## Crystals that contain carbon, calculated mean nearest-neighbour distance, Poisson's ratio, transverse speed of sound and density

Each row gives mean nearest-neighbour distance, Poisson's ratio, transverse speed of sound and density for one of 11 crystals that contain carbon. The numbers were calculated with PET-MAD-S 1.6, using UPET 0.3.1. Some of these crystals exist only on paper. Calculations of this kind do not tell us which ones can be made.

```
crystal             mean nearest-neighbour distance (Å)  Poisson's ratio  transverse speed of sound (km/s)  density (g/cm³)
WSi3C4 (P3m1)                                     1.894            0.248                              4.74             6.03
V6CN5 (P2/m)                                      2.021            0.305                              4.47             6.18
HfTi2CN2 (I4/mmm)                                 2.128            0.241                              4.44             8.19
Hf4TaNb2C7 (Cm)                                   2.255            0.215                              3.84            11.68
ZrHf3CN3 (Pmm2)                                   2.267            0.223                              3.55            11.78
Nb5MoAs3C3 (P3m1)                                 2.339            0.296                              3.42             8.07
Sc2Cu3Ru3C2 (Pmmm)                                2.141            0.319                              3.03             7.77
MgSn3C4N8 (R-3m)                                  1.528            0.340                              2.48             3.78
Li4GeCS6 (Cm)                                     2.086            0.320                              2.31             2.11
K4GeCS6 (P-62m)                                   2.338            0.345                              1.89             2.13
GePb2C (R3m)                                      2.427            0.313                              1.67             8.20
```

In this table, the density tends to drop as the Poisson's ratio rises. GePb2C breaks the pattern when set beside WSi3C4. Its Poisson's ratio is higher (0.313 against 0.248). Its density, however, is higher (8.20 g/cm³ against 6.03 g/cm³).